# Calculated work function and density of states near the Fermi level of single layers that contain sulfur

The table lists the work function and density of states near the Fermi level of 6 single layers that contain sulfur, calculated with r2SCAN in VASP 6.6.1. The geometries come from an earlier relaxation with PBEsol.

```
crystal   work function (eV)  DOS within 0.2 eV of the Fermi level (states/eV per atom)
VS2                    5.523                                                        0.7
Nb2Se3S                5.741                                                        0.7
NbWS4                  6.029                                                        0.4
WSnSe2S2               5.434                                                        0.3
ReSeS                  4.527                                                        0.3
TaCrS4                 5.874                                                        0.2
```

No clear connection between the density of states near the Fermi level and the work function can be seen here.